The table lists 6 crystals that contain selenium with their elastic constant C33, elastic constant C44 and c-axis phonon-limited hole mobility at 300 K, calculated with r2SCAN in VASP 6.6.1. For the mobility, the bands were fitted to HSE06 in VASP, and the electron–phonon couplings come from a GGA in Quantum ESPRESSO.

```
crystal,C33 (GPa),C44 (GPa),c-axis phonon-limited hole mobility at 300 K (cm²/(V s))
ZrSeO (P4/nmm),183.5,93.6,103.56
Pb2SeS (R-3m),82.8,47.7,591.19
AlCdAsSe (R3m),126.2,24.2,62.19
AlCdSbSe (R3m),100.8,20.4,61.80
MgCdSe2 (R3m),83.4,14.3,10.58
CdSe (wurtzite),82.4,12.8,33.28
```

Pb2SeS has the highest c-axis phonon-limited hole mobility at 300 K (591.19 cm²/(V s)) and MgCdSe2 the lowest c-axis phonon-limited hole mobility at 300 K (10.58 cm²/(V s)). Where the elastic constant C44 is higher, the c-axis phonon-limited hole mobility at 300 K is mostly higher too. An exception is ZrSeO: its elastic constant C44 is higher than that of Pb2SeS (93.6 GPa against 47.7 GPa), yet its c-axis phonon-limited hole mobility at 300 K is lower (103.56 cm²/(V s) against 591.19 cm²/(V s)).